**Calculated formation energy, volume per atom and density of crystals of space group R-3m**

The following table holds results for 9 crystals of space group R-3m, namely their formation energy, volume per atom and density. These were computed with r2SCAN in the unnamed plane-wave code. Unlike the other columns, the mean atomic mass needs no calculation, since it is fixed by the formula alone.

| crystal | formation energy (eV/atom) | mean atomic mass (u) | volume per atom (Å³) | density (g/cm³) |
|---|---|---|---|---|
| Zr3NbC2N2 | −1.4458 | 52.3 | 12.097 | 7.18 |
| Au3Pd3Sn2 | −0.2377 | 143.4 | 17.651 | 13.50 |
| VPbO2 | −1.8396 | 72.5 | 14.484 | 8.32 |
| Zn6As3P | −0.0490 | 64.8 | 19.539 | 5.51 |
| CoNiSi2Ge2 | −0.2283 | 53.2 | 13.741 | 6.43 |
| ZrHf2SnH8 | −0.2644 | 47.9 | 10.372 | 7.67 |
| MgTl2As2 | −0.1583 | 116.6 | 26.526 | 7.30 |
| W3Mo | −0.0039 | 161.9 | 15.841 | 16.97 |
| Li3Ga2 | −0.3559 | 32.1 | 14.883 | 3.58 |

At 16.97 g/cm³, the density of W3Mo is the highest in this set, while Li3Ga2 has the lowest density, 3.58 g/cm³. The mean atomic mass mostly follows the density, so that a higher density tends to come with a higher mean atomic mass. One exception is ZrHf2SnH8 compared with Zn6As3P: its density is higher, 7.67 g/cm³ against 5.51 g/cm³, but its mean atomic mass of 47.9 u is lower than the 64.8 u of Zn6As3P. Although the atoms of Zn6As3P are heavier, it is the less dense of the two, because they take up more room: the volume per atom is 19.539 Å³ against 10.372 Å³ for ZrHf2SnH8. Density is the mean atomic mass divided by the volume per atom, so this larger volume accounts for the result.